Maximum gap near the Fermi level, distance to the site's neighbours and change in volume per atom for a set of point defects in crystals that contain molybdenum

Below are maximum gap near the Fermi level, distance to the site's neighbours and change in volume per atom of 10 point defects in crystals that contain molybdenum. They come from PBE+D3(BJ) calculations run in VASP 6.6.1.

```
crystal     crystal structure                                            defect  max. gap near the Fermi level (eV)  mean distance to neighbours (Å)  change in volume (%)
W3MoTe4Se4               Pmm2                                          12.5% Bi                                0.56                             2.87                 0.282
WMoS4                    Pmma                        Re-doped, cell of 24 atoms                                0.51                             2.40                -0.413
WMoSeS3                  P3m1                        Cl-doped, cell of 36 atoms                                0.42                             2.53                -0.146
WMoSe4                  P-6m2                                          6.25% Cl                                0.57                             2.50                -0.852
WMoSe2S2                P-6m2                        As-doped, cell of 24 atoms                                0.54                             2.54                -0.170
Mo4Se5S3                   Pm                                            10% As                                0.39                             2.53                -1.368
MoSeS                     R3m                                          14.3% Sb                                0.52                             2.74                 0.223
MoS2                 P6_3/mmc  12.5% Nb, +1% biaxial strain in the (0001) plane                                0.53                             2.43                -1.023
WMo3TeS7                 P3m1                        Sc-doped, cell of 36 atoms                                0.30                             2.67                 0.736
Mo4SeS7                  P3m1                                          4.76% As                                0.47                             2.53                -0.395
```

On the whole, the distance to the site's neighbours follows the change in volume per atom upward. Re-doped WMoS4 and Mo4Se5S3 with 10% As go against the tendency. The change in volume per atom is larger for Re-doped WMoS4, at -0.413 % against -1.368 %. Its distance to the site's neighbours is still smaller, at 2.40 Å against 2.53 Å. The largest distance to the site's neighbours belongs to W3MoTe4Se4 with 12.5% Bi. The smallest belongs to Re-doped WMoS4.